For 14 crystals that contain titanium, we calculated the volume per atom and formation energy with MACE-MPA-0, using MACE 0.3.16. The results are collected in the table below. Unlike the calculated values, the mean atomic mass comes from the formula rather than from the calculations.

```
crystal               volume per atom (Å³)  mean atomic mass (u)  formation energy (eV/atom)
Ti4VCN4 (R3m)                        9.478                 31.04                       -1.49
HfTiGe2O8 (I-4)                     10.147                 41.63                       -2.56
TiNbC2 (R-3m)                       10.789                 41.20                       -0.74
Hf2Ti3NbC6 (C2/m)                   11.225                 55.46                       -0.86
ZrTi2NbGe4O16 (I222)                12.173                 34.43                       -2.42
TiWSiC (R3m)                        12.868                 67.95                       -0.44
Ba2TiSnO6 (Pmm2)                    13.996                 53.72                       -2.77
Zr3Ti3C4 (P3m1)                     14.328                 46.53                       -0.67
TiCrS2 (P-3m1)                      15.269                 41.00                       -0.96
TiW (P4/mmm)                        16.208                115.85                        0.17
Ti4NiPt3Ge4 (R3m)                   17.358                 93.83                       -0.79
TiAg3 (P4/mmm)                      17.741                 92.87                        0.03
TiIn (P4/mmm)                       19.072                 81.34                       -0.16
KTi2BiSe6 (P4/mmm)                  25.550                 81.76                       -0.75
```

Broadly, where the volume per atom is larger, the mean atomic mass is higher too. Compare TiCrS2 and Hf2Ti3NbC6. TiCrS2 has the larger volume per atom, 15.269 Å³ against 11.225 Å³, yet the mean atomic mass of TiCrS2, at 41.00 u, is lower than the 55.46 u of Hf2Ti3NbC6. The volume per atom ranges from 9.478 Å³ for Ti4VCN4 to 25.550 Å³ for KTi2BiSe6. Whether all of these crystals can actually be made is not something these calculations can answer, and some of them are purely hypothetical.